Calculated density, mean nearest-neighbour distance and density of states near the Fermi level of crystals that contain sulfur

This table holds 7 crystals that contain sulfur. Its columns give the density, mean nearest-neighbour distance and density of states near the Fermi level. All values came from PBEsol calculations in VASP.

| crystal | density (g/cm³) | mean nearest-neighbour distance (Å) | DOS within 0.2 eV of the Fermi level (states/eV per atom) |
|---|---|---|---|
| TiNbS4 (R-3m) | 4.69 | 2.45 | 0.598 |
| LuNbS4 (I-4m2) | 4.77 | 2.45 | 0.140 |
| Ba2CuS3 (P-6) | 3.55 | 2.47 | 0.973 |
| Ti3Pb2S2 (R-3m) | 7.34 | 2.53 | 0.799 |
| Ta2CS (P6_3/mmc) | 12.65 | 2.29 | 0.362 |
| Ag3H2S (Immm) | 7.32 | 2.06 | 0.133 |
| Mn2S3 (R-3c) | 4.78 | 2.24 | 0.560 |

Of all the crystals, Ba2CuS3 reached the highest density of states near the Fermi level: 0.973 states/eV per atom. Ag3H2S had the lowest density of states near the Fermi level: 0.133 states/eV per atom. A higher density of states near the Fermi level generally went with a larger mean nearest-neighbour distance. This was a tendency, not a strict rule. Mn2S3 went against this. Its density of states near the Fermi level was higher than that of LuNbS4 (0.560 states/eV per atom against 0.140 states/eV per atom). Yet its mean nearest-neighbour distance was smaller: 2.24 Å against 2.45 Å.